**Crystals that contain phosphorus: band gap and effective hole mass**

Calculations with LDA in GPAW gave the band gap and effective hole mass listed here for 16 crystals that contain phosphorus. Before these calculations, all structures had been relaxed with r2SCAN.

| crystal | structure | band gap (eV) | hole mass (mₑ) |
|---|---|---|---|
| YAlP2 | P3m1 | 1.2 | 1.22 |
| BiPS4 | Cmcm | 1.0 | 1.14 |
| Y2BeP2S | P-6m2 | 0.9 | 0.44 |
| AlBP2 | P3m1 | 0.5 | 0.43 |
| Al3AsP2 | Imm2 | 1.4 | 0.34 |
| Al6AsP5 | C222 | 1.3 | 0.32 |
| Al5GaSbAs3P2 | Cm | 0.9 | 0.26 |
| Al6As5P | Pm | 1.3 | 0.24 |
| AlGaInP3 | Cm | 1.4 | 0.24 |
| Al4Ga2As3P3 | Pm | 1.2 | 0.23 |
| Al3Ga3SbAs3P2 | Cm | 0.7 | 0.20 |
| Ga6AsP5 | C222 | 1.4 | 0.18 |
| AlGa3SbP3 | Pmm2 | 0.6 | 0.18 |
| Al2Ga4As3P3 | Pm | 1.1 | 0.17 |
| AlGeP | P3m1 | 0.7 | 0.15 |
| AlIn2As2P | I-4m2 | 0.4 | 0.08 |

The effective hole mass is largest for YAlP2 (1.22 mₑ) and smallest for AlIn2As2P (0.08 mₑ). No clear connection between the band gap and the effective hole mass appears in these data. The 9 crystals that contain arsenic have a mean effective hole mass of 0.22 mₑ, the others one of 0.54 mₑ. Calculated with LDA, band gaps are usually smaller than the measured ones.